# Calculated lattice parameter a, transverse speed of sound and maximum zone-centre phonon frequency without LO shift for crystals of space group P3m1 that contain sulfur

The lattice parameter a, transverse speed of sound and maximum zone-centre phonon frequency without LO shift tabulated here were calculated for 10 crystals of space group P3m1 that contain sulfur. The calculations used r2SCAN and were run in VASP 6.6.1.

| crystal | a (Å) | transverse speed of sound (km/s) | max. phonon at Γ, no LO shift (cm⁻¹) |
|---|---|---|---|
| HgPb2TeS2 | 4.91 | 1.034 | 228.64 |
| Hg4TeSe2S | 4.40 | 1.310 | 240.88 |
| CdHg2Te2S | 4.51 | 1.387 | 258.20 |
| Cd2HgSeS2 | 4.23 | 1.630 | 282.28 |
| Cd2SeS | 4.25 | 1.750 | 290.55 |
| Cd4TeS3 | 4.28 | 1.782 | 290.96 |
| Mg2SeS | 4.12 | 2.657 | 335.72 |
| Mg2HgSeS2 | 4.12 | 2.006 | 341.92 |
| MgHg2Te2S | 4.49 | 1.450 | 352.36 |
| Mg4TeS3 | 4.14 | 2.649 | 393.80 |

Of the crystals listed, Mg4TeS3 has the highest maximum zone-centre phonon frequency without LO shift, at 393.80 cm⁻¹, and HgPb2TeS2 the lowest maximum zone-centre phonon frequency without LO shift, at 228.64 cm⁻¹. The maximum zone-centre phonon frequency without LO shift and the transverse speed of sound broadly rise together: entries whose maximum zone-centre phonon frequency without LO shift is higher mostly have a transverse speed of sound that is higher too.

One departure from the trend involves MgHg2Te2S and Cd4TeS3. The maximum zone-centre phonon frequency without LO shift is 352.36 cm⁻¹ for MgHg2Te2S and 290.96 cm⁻¹ for Cd4TeS3, whereas the transverse speed of sound is 1.450 km/s and 1.782 km/s respectively, so the transverse speed of sound of MgHg2Te2S is lower despite its higher maximum zone-centre phonon frequency without LO shift. Splitting the table, the 4 entries that contain magnesium average 355.95 cm⁻¹ in maximum zone-centre phonon frequency without LO shift, compared with 265.25 cm⁻¹ for the others.